Collected here are 16 crystals that contain zirconium together with their mean nearest-neighbour distance and formation energy, as calculated in SevenNet 0.13.0 with SevenNet-l3i5. The mean atomic mass needs no calculation of the crystal, since it follows from the formula alone.

| crystal | mean atomic mass (u) | mean nearest-neighbour distance (Å) | formation energy (eV/atom) |
|---|---|---|---|
| Zr2GeO6 (I4/mmm) | 39 | 2.176 | -2.48 |
| ZrO2 (C2/m) | 41 | 2.029 | -3.29 |
| Zr2NbO6 (I4/mmm) | 41 | 2.209 | -2.91 |
| Zr4Cr3N7 (C2/m) | 44 | 2.112 | -1.06 |
| ZrTiS4 (P2_12_12) | 45 | 2.425 | -1.27 |
| Zr2HfO6 (I4/mmm) | 51 | 2.214 | -3.34 |
| La2Zr2O7 (Cmc2_1) | 52 | 2.142 | -3.40 |
| Ba3SrZr4O12 (Pm) | 53 | 2.253 | -3.23 |
| ZrHfO4 (I-4m2) | 56 | 2.082 | -3.44 |
| ZrSi (Cmcm) | 60 | 2.615 | -0.94 |
| ZrTaN2 (P-6) | 75 | 2.183 | -1.33 |
| Zr2Pb3O7 (I4/mmm) | 76 | 2.223 | -2.13 |
| ZrVMo2 (P2/m) | 84 | 2.654 | 0.08 |
| ZrTa3C4 (R-3m) | 85 | 2.252 | -0.72 |
| Zr5CuSn3 (P6_3/mcm) | 97 | 2.857 | -0.54 |
| Zr3Hf3AlGe (R-3) | 114 | 2.777 | -0.33 |

The formation energy and the mean nearest-neighbour distance largely go together: a higher formation energy usually comes with a larger mean nearest-neighbour distance. One exception is Zr4Cr3N7, which has a higher formation energy than Ba3SrZr4O12 (-1.06 eV/atom against -3.23 eV/atom) but a smaller mean nearest-neighbour distance (2.112 Å against 2.253 Å). Among the crystals, 8 contain oxygen. Their formation energy averages -3.03 eV/atom, while that of the others averages -0.76 eV/atom.